The data set covers 6 crystals with the bcc structure. For each of them the density and volume per atom were calculated in the unnamed code with HSE06, and the results are listed in the table.

```json
[
  {"crystal": "Pt", "density (g/cm³)": 21.1, "volume per atom (Å³)": 15.32},
  {"crystal": "Zn", "density (g/cm³)": 7.0, "volume per atom (Å³)": 15.43},
  {"crystal": "W", "density (g/cm³)": 19.5, "volume per atom (Å³)": 15.68},
  {"crystal": "Au", "density (g/cm³)": 18.5, "volume per atom (Å³)": 17.65},
  {"crystal": "Pb", "density (g/cm³)": 10.7, "volume per atom (Å³)": 32.16},
  {"crystal": "K", "density (g/cm³)": 0.8, "volume per atom (Å³)": 76.95}
]
```

The volumes per atom and densities in the table broadly move in opposite directions, so that a crystal with a larger volume per atom usually has a lower density. One departure from this trend is Au: its volume per atom of 17.65 Å³ is larger than that of Zn (15.43 Å³), yet its density, 18.5 g/cm³, is higher than the 7.0 g/cm³ of Zn. The higher density of Au despite its larger volume per atom comes down to atomic mass alone. Its atoms weigh 196.97 u on average, compared with 65.38 u for Zn, and because density is mean atomic mass over volume per atom, the heavier atoms outweigh the extra room. The volume per atom ranges from 15.32 Å³ for Pt up to 76.95 Å³ for K. A close match in volume per atom does not imply a close match in density, as the comparison of Zn and W shows: their volumes per atom are 15.43 Å³ and 15.68 Å³, their densities 7.0 g/cm³ and 19.5 g/cm³.